Young's modulus and minimum optical phonon frequency of crystals of space group Pmm2

Here are Young's modulus and minimum optical phonon frequency for 8 crystals of space group Pmm2. Every value was calculated with PET-OMAD-S, using UPET.

| crystal | Young's modulus (GPa) | min. optical phonon at Γ (cm⁻¹) |
|---|---|---|
| Ta3VW2N6 | 492 | 112 |
| Ta5MoN6 | 491 | 117 |
| TaNb5P6 | 258 | 123 |
| Ti3WSi2Ge2 | 174 | 102 |
| Cu7Pd | 141 | 73 |
| GaIn3As3N | 79 | 41 |
| GaIn3Sb3P | 57 | 36 |
| Ag6SiSb | 56 | 43 |

By and large, the minimum optical phonon frequency is higher for crystals whose Young's modulus is higher. An exception shows up with Ta3VW2N6, whose Young's modulus of 492 GPa is higher than that of TaNb5P6 (258 GPa). Its minimum optical phonon frequency, 112 cm⁻¹, is nonetheless lower than the 123 cm⁻¹ of TaNb5P6. Splitting the table, the 3 crystals that contain tantalum average 414 GPa in Young's modulus, and the others 101 GPa. Ta3VW2N6 has the highest Young's modulus here (492 GPa), and Ag6SiSb the lowest (56 GPa).